Here we consider 8 crystals of space group P6_3/mmc and report their net spin moment per atom, degree of spin polarisation near the Fermi level and density, which were calculated at the PBEsol level with VASP.

| crystal | net moment per atom (μB) | degree of spin polarisation (%) | density (g/cm³) |
|---|---|---|---|
| MgTi2 | 0.25 | 10.0 | 3.7 |
| Mn3Al | 0.78 | 57.3 | 7.0 |
| CeNiAs | 0.26 | 55.6 | 8.2 |
| CsCuCl3 | 0.20 | 90.5 | 4.0 |
| GdCrGe3 | 1.65 | 63.0 | 8.1 |
| Co | 1.58 | 64.8 | 9.5 |
| MnGaNi | 1.05 | 30.6 | 8.4 |
| YTiO3 | 0.04 | 44.3 | 4.9 |

Among these crystals, Co has the highest density, at 9.5 g/cm³, while MgTi2 has the lowest, at 3.7 g/cm³. In most cases, a crystal with a higher density than another also has a larger net spin moment per atom. An example of an exception is provided by MnGaNi and GdCrGe3. The density is higher for MnGaNi (8.4 g/cm³) than for GdCrGe3 (8.1 g/cm³), but the net spin moment per atom is smaller for MnGaNi, at 1.05 μB against 1.65 μB.